Crystals that contain copper: computed formation energy and density of states near the Fermi level

We look at 14 crystals that contain copper in this table. The formation energy and density of states near the Fermi level were calculated with PBE, using SIESTA 5.4.2. The column for mean atomic mass needs no calculation. The formula gives it directly.

```
crystal,structure,mean atomic mass (u),formation energy (eV/atom),DOS within 0.2 eV of the Fermi level (states/eV per atom)
Cu2GeSnO4,P-3m1,47.80,-0.783,0.34
Mg2Cu2SeS3,P3m1,43.86,-0.686,0.61
ZnCuS2,P3m1,48.26,-0.449,0.51
Al3Cu3Pt2,P-6m2,82.72,-0.447,0.45
TiAl4Cu,Amm2,36.56,-0.268,0.33
Cu2PbP2Cl2,Fmm2,66.73,-0.222,0.32
Cu5AgPt2,Cmmm,101.97,-0.066,0.37
CuAu5Sn2,Pmm2,160.73,-0.022,0.29
TiCu,Pnma,55.71,-0.017,1.27
Cu2AgPt,I-4m2,107.51,-0.009,0.34
NiCu4,C2/m,62.58,0.016,0.48
Cu3Ag3Sn2,Pmm2,93.96,0.080,0.28
NiCu4Ag,Pm,70.12,0.097,0.40
Cu3Pt2,P6_3/mmc,116.16,0.423,0.94
```

The density of states near the Fermi level spans a range from 0.28 states/eV per atom for Cu3Ag3Sn2 to 1.27 states/eV per atom for TiCu. In this table, the density of states near the Fermi level and the mean atomic mass show no clear relation.

Calculations like these do not tell us whether all of these crystals can be made. Some exist only on paper.